**A table of formation energy, volume per atom and band gap for crystals that contain boron**

The table lists the calculated formation energy, volume per atom and band gap of 8 crystals that contain boron, obtained at the PBE level with VASP. The average atomic mass came from the formula alone, not from the calculations. As is typical for PBE, the calculated band gaps tended to fall below measured values.

| crystal | formation energy (eV/atom) | volume per atom (Å³) | band gap (eV) | mean atomic mass (u) |
|---|---|---|---|---|
| CoNiB2 (Pmc2_1) | -0.311 | 7.9 | 0.0 | 35 |
| ScGa3B4O12 (R32) | -2.308 | 9.7 | 3.6 | 24 |
| InB6Sb7 (R3m) | 0.383 | 20.9 | 0.0 | 74 |
| ScTaIr6B (F-43m) | -0.702 | 14.4 | 0.0 | 154 |
| Al5BN6 (R32) | -1.142 | 9.8 | 3.5 | 19 |
| Mg6Al3BS12 (Pm) | -1.173 | 20.3 | 2.7 | 28 |
| VB (rock salt) | -0.430 | 9.8 | 0.0 | 31 |
| B5AsP2N2 (Cm) | -0.223 | 9.6 | 0.2 | 22 |

Where the band gap was larger, the mean atomic mass was usually lower. The tendency did not hold for ScGa3B4O12 and Al5BN6. Although ScGa3B4O12 had the larger band gap, 3.6 eV against 3.5 eV, its mean atomic mass was higher (24 u against 19 u).